### Data set of mean nearest-neighbour distance, elastic constant C11, bulk modulus and shear modulus for crystals of three elements

Here you will find calculated values of the mean nearest-neighbour distance, elastic constant C11, bulk modulus and shear modulus for 9 crystals of three elements. The calculations were done with PBEsol+U in the unnamed code.

```
crystal               mean nearest-neighbour distance (Å)  C11 (GPa)  bulk modulus (GPa)  shear modulus (GPa)
MgZnSe2 (P3m1)                                     2.4765      81.58               54.49                 19.0
Zn2TeSe (P3m1)                                     2.4954      90.31               55.40                 24.9
LiCuS (half-Heusler)                               2.3891     120.62               72.38                 44.1
SnSiO4 (F-43m)                                     1.6625     124.90              110.08                 22.2
SrCeO3 (P3m1)                                      2.2820     197.65              112.55                 37.0
TiSiO4 (F-43m)                                     1.6540     137.63              115.56                 25.6
ScAgO2 (R-3m)                                      2.0646     211.86              137.54                 40.4
CuScO2 (R-3m)                                      1.9059     218.55              144.58                 44.6
ScAuO2 (R-3m)                                      2.0480     210.86              150.42                 44.1
```

Looking at the bulk modulus and the elastic constant C11 side by side, the two tend to rise together. Not every pair follows the trend. TiSiO4, whose bulk modulus is higher than that of SrCeO3 (115.56 GPa versus 112.55 GPa), has an elastic constant C11 of 137.63 GPa, which is lower than the 197.65 GPa found for SrCeO3.